For 8 crystals that contain silver, the minimum direct gaps were calculated with WC in FLEUR MaX-R8.1. The values are collected in the following table. The geometries had been optimized with HSE06 prior to the calculations reported here. The mean atomic mass follows from the chemical formula, so it does not depend on the calculations.

<table>
<tr><th>crystal</th><th>structure</th><th>mean atomic mass (u)</th><th>minimum direct gap (eV)</th></tr>
<tr><td>LiAl2AgS4</td><td>I-4</td><td>37.1</td><td>2.813</td></tr>
<tr><td>AgNbO3</td><td>P4mm</td><td>49.8</td><td>1.726</td></tr>
<tr><td>LiAl2AgSe4</td><td>I-4</td><td>60.6</td><td>1.988</td></tr>
<tr><td>MgCuAgSiSe4</td><td>I-4</td><td>67.5</td><td>0.628</td></tr>
<tr><td>AlAg2BSe4</td><td>I-4</td><td>71.2</td><td>1.230</td></tr>
<tr><td>ZnCuAgSiSe4</td><td>I-4</td><td>72.6</td><td>0.234</td></tr>
<tr><td>AlAgSe2</td><td>I-42d</td><td>73.2</td><td>1.095</td></tr>
<tr><td>Zn2GaAgSe4</td><td>I-42m</td><td>78.0</td><td>0.573</td></tr>
</table>

The table shows a tendency for the mean atomic mass to be lower in crystals whose minimum direct gap is larger. One counterexample is LiAl2AgSe4, whose minimum direct gap of 1.988 eV is larger than that of AgNbO3 (1.726 eV). Its mean atomic mass of 60.6 u is nevertheless higher than the 49.8 u found for AgNbO3. The mean minimum direct gap is 1.782 eV among the 4 crystals that contain aluminium and 0.790 eV among the others. The largest minimum direct gap in the table belongs to LiAl2AgS4 (2.813 eV), the smallest to ZnCuAgSiSe4 (0.234 eV).